**A look at density and volume per atom in crystals that contain antimony**

Calculations with PBE, run in the unnamed code, supplied the density and volume per atom of the 13 crystals that contain antimony collected in the table below. The mean atomic mass does not come from the calculations at all but simply from the composition in the formula.

```json
[
  {"crystal": "SbS3 (P4/mmm)", "density (g/cm³)": 3.0, "volume per atom (Å³)": 30.1, "mean atomic mass (u)": 54.48},
  {"crystal": "GeSb2Te4 (R3m)", "density (g/cm³)": 6.1, "volume per atom (Å³)": 32.3, "mean atomic mass (u)": 118.08},
  {"crystal": "Al2Ga3Sb5 (I-4m2)", "density (g/cm³)": 4.8, "volume per atom (Å³)": 30.1, "mean atomic mass (u)": 87.19},
  {"crystal": "Cd4SbO (I4/mmm)", "density (g/cm³)": 5.8, "volume per atom (Å³)": 28.1, "mean atomic mass (u)": 97.90},
  {"crystal": "PbSb3 (P6_3/mmc)", "density (g/cm³)": 8.2, "volume per atom (Å³)": 28.9, "mean atomic mass (u)": 143.12},
  {"crystal": "SbS4 (Im-3m)", "density (g/cm³)": 3.5, "volume per atom (Å³)": 23.6, "mean atomic mass (u)": 50.00},
  {"crystal": "GaBi2Sb3S (P3m1)", "density (g/cm³)": 6.9, "volume per atom (Å³)": 30.5, "mean atomic mass (u)": 126.43},
  {"crystal": "In3Sb (P6/mmm)", "density (g/cm³)": 5.0, "volume per atom (Å³)": 38.5, "mean atomic mass (u)": 116.55},
  {"crystal": "GeSb2Te4 (Cm)", "density (g/cm³)": 6.1, "volume per atom (Å³)": 32.3, "mean atomic mass (u)": 118.08},
  {"crystal": "BiSbS4 (I4_1/a)", "density (g/cm³)": 5.1, "volume per atom (Å³)": 25.0, "mean atomic mass (u)": 76.50},
  {"crystal": "Zn2SbO3 (P6/mmm)", "density (g/cm³)": 4.6, "volume per atom (Å³)": 18.2, "mean atomic mass (u)": 50.09},
  {"crystal": "MgGeSb2 (P-4m2)", "density (g/cm³)": 4.3, "volume per atom (Å³)": 32.9, "mean atomic mass (u)": 85.11},
  {"crystal": "Sb2Se3 (Pm-3m)", "density (g/cm³)": 5.6, "volume per atom (Å³)": 28.7, "mean atomic mass (u)": 96.09}
]
```

There is a general trend linking the two properties. Crystals whose density is higher mostly have a mean atomic mass that is higher too. BiSbS4 and Al2Ga3Sb5 go against the tendency: BiSbS4 has the higher density of the two (5.1 g/cm³ against 4.8 g/cm³), while its mean atomic mass is lower (76.50 u against 87.19 u).

Although its atoms are heavier, Al2Ga3Sb5 is less dense than BiSbS4. The reason is simply that they take up more room, with a volume per atom of 30.1 Å³ compared with 25.0 Å³. The highest density in the table belongs to PbSb3, at 8.2 g/cm³, while SbS3 sits at the other end with 3.0 g/cm³. In3Sb and BiSbS4 are almost identical in density, at 5.0 g/cm³ and 5.1 g/cm³, yet their mean atomic mass differs clearly: 116.55 u against 76.50 u.